# Elemental crystals: density and volume per atom

The table holds calculated density and volume per atom of 14 elemental crystals. Method: PBE+D3(BJ). Program: unnamed code.

```
crystal        density (g/cm³)  volume per atom (Å³)
Ca (Pm-3m)                1.65                 40.38
Te (Fmmm)                 6.43                 32.95
Y (hcp)                   4.69                 31.49
Br (I4/mmm)               4.62                 28.73
Sb (Pm-3m)                7.05                 28.69
Sn (I4_1/amd)             7.24                 27.22
Li (bcc)                  0.63                 18.38
Li (hcp)                  0.63                 18.32
Ga (C2/c)                 6.37                 18.19
F (C2/c)                  1.83                 17.25
Ag (fcc)                 10.60                 16.90
Pt (bcc)                 21.16                 15.31
P (Pm-3m)                 3.69                 13.95
C (diamond)               3.55                  5.62
```

No clear link between the density and the volume per atom appears here. Density in g/cm³ = 1.6605 × (mean atomic mass in u) / (volume per atom in Å³).